Below are calculated values of the elastic constant C33 and elastic constant C13 for 8 crystals that contain rubidium. The method throughout was SevenNet-l3i5, run in SevenNet.

```
crystal	structure	C33 (GPa)	C13 (GPa)
RbKZn2F6	P4/mmm	117.91	46.0
Cs2RbF3	I4/mmm	36.16	11.4
RbAgI2	P-3m1	26.99	9.4
Rb3As5O9	P31m	29.63	6.2
RbKBr2	P4/mmm	35.89	4.5
Cs2RbBr3	I4/mmm	23.46	3.8
Cs2RbI3	I4/mmm	18.78	2.6
Cs2RbCl3	I4/mmm	24.31	1.4
```

The highest elastic constant C33 in the table belongs to RbKZn2F6 (117.91 GPa), and the lowest to Cs2RbI3 (18.78 GPa). Elastic constant C33 and elastic constant C13 broadly go together here: a higher elastic constant C33 usually comes with a higher elastic constant C13. It does not hold for RbKBr2 against RbAgI2: elastic constant C33 35.89 GPa against 26.99 GPa, but elastic constant C13 4.5 GPa against 9.4 GPa, so the elastic constant C13 of RbKBr2 is lower.